Lattice parameter c and volume per atom of crystals of space group R32 that contain gold

Here are the calculated lattice parameter c and volume per atom of 6 crystals of space group R32 that contain gold. Method: PW91, run in SIESTA.

| crystal | c (Å) | volume per atom (Å³) |
|---|---|---|
| Ba2Au3Sb3O8 | 11.207 | 16.634 |
| CuAu5 | 14.271 | 17.099 |
| Au5Bi | 14.491 | 19.651 |
| Mg5Au | 14.842 | 20.368 |
| Au5Sn | 14.640 | 18.767 |
| Au5Sb | 14.465 | 19.011 |

- The lattice parameter c and the volume per atom mostly go together: a larger lattice parameter c usually means a larger volume per atom.
- Compare Au5Sn and Au5Bi. Au5Sn has a larger lattice parameter c (14.640 Å, against 14.491 Å for Au5Bi), but a smaller volume per atom (18.767 Å³, against 19.651 Å³).
- In volume per atom, Ba2Au3Sb3O8 sits at the bottom with 16.634 Å³. Mg5Au sits at the top with 20.368 Å³.

PW91 usually gives volumes slightly larger than measured, so densities come out slightly too low.